All values in the table come from PBE calculations in VASP 6.6.1, and they cover the elastic constant C13, effective electron mass and Debye temperature of 18 crystals of four elements.

| crystal | structure | C13 (GPa) | electron mass (mₑ) | elastic Debye temperature (K) |
|---|---|---|---|---|
| Mg3Zn2CdTe6 | P3m1 | 23.38 | 0.11 | 186.80 |
| MgCd3Te2Se2 | P3m1 | 26.41 | 0.08 | 173.94 |
| Mg3TeSeS | P3m1 | 27.66 | 0.21 | 247.89 |
| MgZn2SeS2 | P3m1 | 36.06 | 0.17 | 312.12 |
| Al2Ga3InP6 | P3m1 | 36.13 | 0.12 | 419.85 |
| MgCd3SeS3 | P3m1 | 36.49 | 0.14 | 223.63 |
| ZnCd3SeS3 | P3m1 | 36.83 | 0.11 | 227.14 |
| BeCdSeS | P3m1 | 37.62 | 0.16 | 270.38 |
| MgZn2Cd2S5 | R3m | 38.78 | 0.16 | 277.56 |
| MgZn2CdS4 | P3m1 | 39.01 | 0.18 | 296.61 |
| Zn5TeSe2S2 | I-4m2 | 46.79 | 0.11 | 278.78 |
| B4Sb2AsP | P-42m | 62.46 | 0.32 | 583.78 |
| TaPb2BiO6 | R-3 | 68.90 | 0.64 | 279.85 |
| LiNbTeO6 | R3 | 73.63 | 0.66 | 614.02 |
| BaSrZr2O6 | P4/mmm | 75.93 | 0.51 | 537.75 |
| LaY2ScO6 | R3 | 86.59 | 0.92 | 445.93 |
| ScAl2InN4 | P3m1 | 101.29 | 0.27 | 571.30 |
| Ni2PtTeO6 | R3 | 115.18 | 2.48 | 365.41 |

On the whole, the elastic constant C13 rises with the Debye temperature in this table. Compare Al2Ga3InP6 with Zn5TeSe2S2. The Debye temperature of Al2Ga3InP6 is higher (419.85 K against 278.78 K), and still its elastic constant C13 of 36.13 GPa is lower than that of Zn5TeSe2S2, which is 46.79 GPa.